### Results for crystals of space group Cmcm: heat capacity at 300 K, density and maximum zone-centre phonon frequency without LO shift

We calculated the heat capacity at 300 K, density and maximum zone-centre phonon frequency without LO shift of 7 crystals of space group Cmcm with PET-OMAD-S, using UPET, and the results are given below.

```json
[
  {"crystal": "NiB", "isobaric heat capacity at 300 K (J/(K·mol of atoms))": 18.71, "density (g/cm³)": 7.349, "max. phonon at Γ, no LO shift (cm⁻¹)": 770},
  {"crystal": "HfSi", "isobaric heat capacity at 300 K (J/(K·mol of atoms))": 22.56, "density (g/cm³)": 10.265, "max. phonon at Γ, no LO shift (cm⁻¹)": 399},
  {"crystal": "HfSi2", "isobaric heat capacity at 300 K (J/(K·mol of atoms))": 22.31, "density (g/cm³)": 8.165, "max. phonon at Γ, no LO shift (cm⁻¹)": 438},
  {"crystal": "ZrSi", "isobaric heat capacity at 300 K (J/(K·mol of atoms))": 22.26, "density (g/cm³)": 5.731, "max. phonon at Γ, no LO shift (cm⁻¹)": 394},
  {"crystal": "CaGa", "isobaric heat capacity at 300 K (J/(K·mol of atoms))": 24.91, "density (g/cm³)": 3.645, "max. phonon at Γ, no LO shift (cm⁻¹)": 210},
  {"crystal": "ZrNi", "isobaric heat capacity at 300 K (J/(K·mol of atoms))": 24.08, "density (g/cm³)": 7.711, "max. phonon at Γ, no LO shift (cm⁻¹)": 218},
  {"crystal": "TiSi", "isobaric heat capacity at 300 K (J/(K·mol of atoms))": 21.33, "density (g/cm³)": 4.341, "max. phonon at Γ, no LO shift (cm⁻¹)": 456}
]
```

On the whole, the maximum zone-centre phonon frequency without LO shift fell as the heat capacity at 300 K rose, though not in every case. One exception was HfSi: its heat capacity at 300 K was higher than that of ZrSi (22.56 J/(K·mol of atoms) against 22.26 J/(K·mol of atoms)), yet its maximum zone-centre phonon frequency without LO shift was higher (399 cm⁻¹ against 394 cm⁻¹).